Values of lattice parameter a, elastic constant C44 and Young's modulus in crystals with the zinc-blende structure

The table lists the lattice parameter a, elastic constant C44 and Young's modulus of 11 crystals with the zinc-blende structure. All values come from calculations with PET-OMAD-S in UPET.

```
crystal  a (Å)  C44 (GPa)  Young's modulus (GPa)
PtGe      5.54        0.5                    4.5
MgS       5.65       25.8                   48.0
InSb      6.52       30.7                   60.6
GeSn      6.11       32.3                   64.1
InAs      6.09       35.5                   67.9
BeTe      5.61       48.4                   94.3
ZrC       5.05       55.6                  117.0
TiC       4.69       65.6                  136.7
InN       4.99       75.3                  136.9
MgO       4.58       77.9                  130.5
SnC       5.03      106.1                  199.4
```

The lattice parameter a ranges from 4.58 Å for MgO to 6.52 Å for InSb. In most pairs of crystals, the one with the higher elastic constant C44 has the smaller lattice parameter a. One exception involves GeSn and PtGe. The elastic constant C44 of GeSn (32.3 GPa) exceeds that of PtGe (0.5 GPa), while its lattice parameter a (6.11 Å) is larger than that of PtGe (5.54 Å). Another exception appears with TiC and SnC. Although SnC has the higher elastic constant C44, 106.1 GPa compared with 65.6 GPa for TiC, its lattice parameter a of 5.03 Å is larger than that of TiC, which is 4.69 Å. A mean lattice parameter a of 4.92 Å holds for the 3 crystals that contain carbon, against 5.64 Å for the rest.